### The Fermi velocity and volume per atom of crystals that contain aluminium

The values in the table below are the Fermi velocity and volume per atom of 10 crystals that contain aluminium, calculated with r2SCAN using the unnamed code.

```
crystal             mean Fermi velocity (×10⁵ m/s)  volume per atom (Å³)
TiAlC2 (R-3m)                                4.860                  9.93
AlCu2Ru (Heusler)                            3.960                 12.65
TiAlCoCu (P4mm)                              3.024                 12.78
Al2Co (CdI2 type)                            5.364                 13.39
Ti2AlRu (P4/mmm)                             2.401                 15.13
AlW (Cmmm)                                   7.690                 15.19
TiAl3 (Cu3Au type)                           5.445                 15.47
TiAlW (P-6m2)                                5.310                 15.79
TiTaAl2 (I4/mmm)                             4.795                 16.21
Nb3Al (Immm)                                 3.427                 17.64
```

In this set of crystals, knowing the Fermi velocity tells you little about the volume per atom. With a Fermi velocity of 4.860 ×10⁵ m/s, TiAlC2 is almost level with TiTaAl2 at 4.795 ×10⁵ m/s, but the volume per atom is 9.93 Å³ for TiAlC2 and 16.21 Å³ for TiTaAl2. The largest volume per atom belongs to Nb3Al and the smallest volume per atom belongs to TiAlC2, with values of 17.64 Å³ and 9.93 Å³.